We use VASP 6.6.1 to calculate, with PBE, the volume per atom and density of 9 crystals of space group R-3m. The table collects the results.

| crystal | volume per atom (Å³) | density (g/cm³) |
|---|---|---|
| Mg2Cl3 | 22.85 | 2.3 |
| Be3I2 | 23.48 | 4.0 |
| InB3 | 12.00 | 5.1 |
| GaAlAs2 | 19.30 | 5.3 |
| LuY3O2 | 23.34 | 5.6 |
| CoO | 9.46 | 6.6 |
| TiSn5 | 26.15 | 6.8 |
| Mg2Ir | 17.49 | 7.6 |
| GaBiO2 | 14.98 | 8.6 |

Knowing the density of a crystal in this table tells us little about its volume per atom. The density follows from two numbers: the mean atomic mass and the volume per atom. Their ratio, in u per Å³, times 1.6605 gives the density in g/cm³. Of all entries, TiSn5 shows the largest volume per atom (26.15 Å³), while CoO shows the smallest volume per atom (9.46 Å³).